The table lists the calculated net spin moment per atom and band gap of 6 crystals that contain potassium. All values were obtained with PBE in CP2K 2026.2.

| crystal | net moment per atom (μB) | band gap (eV) |
|---|---|---|
| K2MnTe2 (Ibam) | 1.000 | 0.92 |
| KCr2FeO8 (C2/m) | 0.417 | 0.64 |
| K2NiO2 (I4/mmm) | 0.400 | 0.98 |
| RbK3Ni2O4 (Amm2) | 0.400 | 1.03 |
| RbKNiO2 (Cmcm) | 0.400 | 1.09 |
| KCrAs2O7 (C2) | 0.273 | 1.61 |

Of the crystals listed, KCrAs2O7 has the largest band gap (1.61 eV) and KCr2FeO8 the smallest band gap (0.64 eV). In general, a larger band gap is accompanied by a smaller net spin moment per atom. This trend is not followed by K2MnTe2 and KCr2FeO8. For K2MnTe2, the band gap is 0.92 eV and the net spin moment per atom is 1.000 μB, while for KCr2FeO8 they are 0.64 eV and 0.417 μB. Thus the band gap of K2MnTe2 is larger, but its net spin moment per atom is larger.